Calculated minimum direct gaps of crystals of three elements

Calculations with r2SCAN in GPAW were carried out for 8 crystals of three elements, and the resulting minimum direct gaps are tabulated below. The calculations were performed on structures previously relaxed with r2SCAN+D3(BJ). The mean atomic mass is not a result of the calculations but follows directly from the chemical formula.

| crystal | minimum direct gap (eV) | mean atomic mass (u) |
|---|---|---|
| Ga3In5Te8 (P3m1) | 0.570 | 112.8 |
| SiSnS4 (P3m1) | 1.651 | 45.8 |
| InCuBr4 (C2/m) | 0.750 | 83.0 |
| W4Se7S (R3m) | 1.594 | 110.0 |
| WTeSe (P6_3mc) | 1.401 | 130.1 |
| Hf2SnS6 (C2/m) | 1.712 | 74.2 |
| MoTeS (P6_3mc) | 1.460 | 85.2 |
| BiSbSe3 (R3m) | 0.370 | 113.5 |

Of the crystals listed, Hf2SnS6 has the largest minimum direct gap (1.712 eV), while BiSbSe3 has the smallest minimum direct gap (0.370 eV). As a rule, though not without exceptions, the mean atomic mass is lower for those crystals whose minimum direct gap is larger.

Exceptions do occur. For W4Se7S, a minimum direct gap of 1.594 eV is found together with a mean atomic mass of 110.0 u, and for InCuBr4, a minimum direct gap of 0.750 eV together with a mean atomic mass of 83.0 u. Thus W4Se7S has the larger minimum direct gap, but its mean atomic mass is higher. If the crystals that contain sulfur are taken separately, 4 in number, their mean minimum direct gap is found to be 1.604 eV, compared with 0.773 eV for the remainder.